Point defects in crystals that contain sulfur compared by distance to the site's neighbours and change in volume per atom

Computed with rVV10 (unnamed code): distance to the site's neighbours and change in volume per atom for 9 point defects in crystals that contain sulfur.

```
crystal    crystal structure                      defect  mean distance to neighbours (Å)  change in volume (%)
Sb2S3                   Pnma  Br-doped, cell of 40 atoms                            3.046                   1.4
Bi2Te2S                 R-3m  As-doped, cell of 35 atoms                            2.859                  -1.6
HfS2               CdI2 type                    5.56% Ge                            2.839                  -1.0
GeSnS3                P2_1/c  Bi-doped, cell of 40 atoms                            2.758                   2.1
Ge8Se7S                   Pm                    6.25% Ga                            2.640                  -0.8
MoS2                P6_3/mmc  Er-doped, cell of 24 atoms                            2.601                   3.6
SnS2                  P6_3mc                    12.5% Hf                            2.597                  -0.1
Ga8Se5S3                P3m1  Ge-doped, cell of 48 atoms                            2.535                   0.5
TiMoSe2S2               P3m1   P-doped, cell of 24 atoms                            2.420                  -0.4
```

The change in volume per atom ranges from -1.6 % for As-doped Bi2Te2S to 3.6 % for Er-doped MoS2. In this set, the distance to the site's neighbours shows no clear trend with the change in volume per atom.